How point defects in crystals that contain iron compare: maximum shift of a host atom, maximum atomic spin moment and outward shift of the neighbours

VASP was used to compute the maximum shift of a host atom, maximum atomic spin moment and outward shift of the neighbours of 11 point defects in crystals that contain iron with PBEsol. The table collects the results.

| crystal | crystal structure | defect | max. shift of a host atom (Å) | max. spin moment of an atom (μB) | mean outward shift of neighbours (Å) |
|---|---|---|---|---|---|
| NaFeO2 | P4_12_12 | Fe vacancy, cell of 31 atoms | 0.729 | 3.378 | 0.37 |
| Al4FeHgS8 | F-43m | S vacancy (next to 3 Al and 1 Fe), cell of 27 atoms | 0.554 | 2.756 | 0.34 |
| InFeO3 | P6_3/mmc | Fe vacancy, cell of 29 atoms | 0.403 | 2.714 | 0.29 |
| GeFe2O4 | spinel | Fe vacancy, cell of 27 atoms | 0.188 | 3.753 | 0.09 |
| MnFeNi6 | Fm-3m | Ni-on-Fe antisite, cell of 32 atoms | 0.003 | 3.147 | 0.00 |
| InFe3O6 | R3 | O vacancy (site 2 of 2), cell of 39 atoms | 0.200 | 3.715 | 0.00 |
| FeCo2NiB4 | Amm2 | B vacancy (next to 2 B, 4 Co and 3 Ni), cell of 23 atoms | 0.047 | 0.584 | -0.01 |
| Fe2Co3Ni3 | P4mm | Ni-on-Fe antisite (next to 4 Co and 8 Ni), cell of 32 atoms | 0.025 | 2.657 | -0.01 |
| Fe2B | I4/mcm | B vacancy, cell of 23 atoms | 0.047 | 1.849 | -0.02 |
| FeNi6Sb | P4/mmm | Ni vacancy (next to 4 Fe and 8 Ni), cell of 31 atoms | 0.046 | 2.921 | -0.03 |
| ZrFe2 | cubic Laves | Fe-on-Zr antisite, cell of 24 atoms | 0.132 | 2.733 | -0.04 |

There is a clear trend. A larger maximum shift of a host atom tends to come with a larger outward shift of the neighbours. A few crystals may break it. Not every crystal fits. The Fe-on-Zr antisite in ZrFe2 has a larger maximum shift of a host atom than the Ni-on-Fe antisite in MnFeNi6, 0.132 Å against 0.003 Å. Yet its outward shift of the neighbours is smaller, -0.04 Å against 0.00 Å. The Fe vacancy in NaFeO2 has the largest outward shift of the neighbours in the table, at 0.37 Å. The Fe-on-Zr antisite in ZrFe2 has the smallest, at -0.04 Å.